The volume per atom and density of states near the Fermi level given here for 12 crystals of three elements were obtained by calculation, with PBE as the method and CP2K 2026.2 as the code.

| crystal | volume per atom (Å³) | DOS within 0.2 eV of the Fermi level (states/eV per atom) |
|---|---|---|
| CoNi2Si6 (P-3m1) | 13.13 | 0.2 |
| HfNbGa6 (C2/m) | 16.77 | 0.2 |
| YAuO2 (P3m1) | 16.76 | 0.3 |
| In3SbN2 (I-4m2) | 21.98 | 0.3 |
| HfRuSe4 (P4/mmm) | 21.12 | 0.3 |
| AlAgTe2 (R-3m) | 25.34 | 0.4 |
| ZrCo2Si2 (I4/mmm) | 13.49 | 0.5 |
| CdSnTe3 (R3m) | 31.36 | 0.6 |
| Ti3NiSi4 (Pm) | 14.24 | 0.6 |
| WMoN2 (P3m1) | 11.86 | 0.7 |
| LaPtSi (I4_1md) | 22.55 | 0.7 |
| CaOsS3 (I4/mcm) | 19.46 | 0.7 |

The values for density of states near the Fermi level and volume per atom appear unrelated in this table. Of the crystals in the table, CdSnTe3 has the largest volume per atom, at 31.36 Å³, and WMoN2 the smallest volume per atom, at 11.86 Å³. Volumes calculated with PBE tend to come out slightly larger than measured ones, which makes the densities slightly too low.